The densities of states near the Fermi level given here for 6 crystals of space group Pmm2 that contain antimony come from PBEsol+D3(BJ) calculations in GPAW. Before these calculations, each structure was relaxed with PBEsol. Mean atomic masses follow from the formulas, not from the calculations.

```
crystal  mean atomic mass (u)  DOS within 0.2 eV of the Fermi level (states/eV per atom)
Hg3SbP                 150.90                                                       0.34
Zn3SbP                  69.77                                                       0.18
Ag3Sb                  111.34                                                       0.27
InSbAsP                 85.62                                                       0.29
CuAuSb                 127.43                                                       0.36
Na3Sb                   47.68                                                       0.23
```

Of these crystals, CuAuSb has the highest density of states near the Fermi level, at 0.36 states/eV per atom, and Zn3SbP the lowest density of states near the Fermi level, at 0.18 states/eV per atom. Crystals with a higher density of states near the Fermi level mostly have a higher mean atomic mass. InSbAsP and Ag3Sb run against the tendency. InSbAsP has the higher density of states near the Fermi level, 0.29 states/eV per atom against 0.27 states/eV per atom, yet the lower mean atomic mass, 85.62 u against 111.34 u.